### Calculated change in volume per atom and distance to the site's neighbours of point defects in crystals that contain indium

The table below lists the change in volume per atom and distance to the site's neighbours of 17 point defects in crystals that contain indium, all of which were calculated with PBEsol in VASP.

```
crystal	crystal structure	defect	change in volume (%)	mean distance to neighbours (Å)
Ga5In3N8	P3m1	Mn-doped, cell of 48 atoms	0.08	1.972
Al3InC3	P-6m2	N-doped, cell of 28 atoms	-1.01	2.028
ScAlIn2O6	R3	25% Zn	-1.79	2.151
InN	wurtzite	5.56% C	0.44	2.162
GaIn7N8	P3m1	4.76% Pb	0.82	2.209
Ga2InCuO4	P-6m2	Hg-doped, cell of 32 atoms	4.05	2.234
AlIn2N3	P3m1	Pb-doped, cell of 36 atoms	2.96	2.365
InPd5P	P4/mmm	25% As	1.07	2.464
Sc4In3N7	C2/m	Se-doped, cell of 28 atoms	5.34	2.540
Ga3In3As5P	Pmm2	Sn-doped, cell of 24 atoms	1.21	2.612
GaInAsP	R3m	Te-doped, cell of 32 atoms	2.55	2.700
Li2InAg	F-43m	Cu-doped, cell of 32 atoms	-1.40	2.721
In4As3P	Amm2	16.7% Sn	2.80	2.726
InAg6Sn	P4/mmm	Pb-doped, cell of 32 atoms	1.09	2.990
SrInAs	P3m1	16.7% Na	-1.73	3.041
Ti2InC	P6_3/mmc	12.5% Ag	-0.58	3.043
La2GaIn	P4/mmm	Sn-doped, cell of 32 atoms	0.93	3.298
```

The distance to the site's neighbours ranges from 1.972 Å for Mn-doped Ga5In3N8, which has the smallest distance to the site's neighbours, up to 3.298 Å for Sn-doped La2GaIn, which has the largest distance to the site's neighbours. Comparing the distance to the site's neighbours with the change in volume per atom, no clear relation between the two can be seen for these crystals. If the table is split into the 3 crystals that contain aluminium and the others, the mean distance to the site's neighbours is 2.181 Å for the first group and 2.622 Å for the second. In terms of distance to the site's neighbours, GaIn7N8 with 4.76% Pb and Hg-doped Ga2InCuO4 are almost the same (2.209 Å against 2.234 Å), whereas their change in volume per atom is clearly different (0.82 % against 4.05 %).